The table below lists the bulk modulus and Debye temperature of 6 crystals that contain tungsten, calculated with PET-MAD-S 1.6 in UPET. Unlike the other columns, the mean atomic mass is not calculated but simply read off from the formula.

```
crystal	structure	mean atomic mass (u)	bulk modulus (GPa)	elastic Debye temperature (K)
W2S3O3	Fmmm	64	157.63	410
TiW2MoGe8	Pm	91	148.21	426
VWGe4	C2/m	88	156.38	489
GaWB	Cmcm	88	230.77	498
TaWCN	Cm	98	284.07	529
TiWN2	Pmm2	65	284.71	685
```

On the whole, crystals with a higher Debye temperature also tend to have a higher bulk modulus, although the trend is not without exceptions. The tendency does not hold for TiW2MoGe8 and W2S3O3. With a higher Debye temperature (426 K against 410 K), TiW2MoGe8 still has a lower bulk modulus (148.21 GPa against 157.63 GPa). Of the crystals in the table, TiWN2 has the highest Debye temperature, 685 K, and W2S3O3 the lowest, 410 K.